The lattice parameter a and density of states near the Fermi level of crystals of space group I4/mmm that contain copper

This section records the lattice parameter a and density of states near the Fermi level calculated for 8 crystals of space group I4/mmm that contain copper. All values came from SCAN calculations carried out in VASP.

| crystal | a (Å) | DOS within 0.2 eV of the Fermi level (states/eV per atom) |
|---|---|---|
| CuRh2 | 2.6625 | 1.275 |
| CuPt2 | 2.6989 | 1.130 |
| CuAu2 | 2.8083 | 0.243 |
| CuAg2 | 2.8089 | 0.273 |
| Al4Cu | 2.8273 | 0.326 |
| Co2NiCu | 3.4100 | 0.885 |
| TlCu2Te2 | 3.9698 | 0.304 |
| CeCu2Si2 | 4.0470 | 0.949 |

Knowing the lattice parameter a of a crystal in this table gave little indication of its density of states near the Fermi level. The largest lattice parameter a in the table was that of CeCu2Si2 (4.0470 Å), and the smallest was that of CuRh2 (2.6625 Å).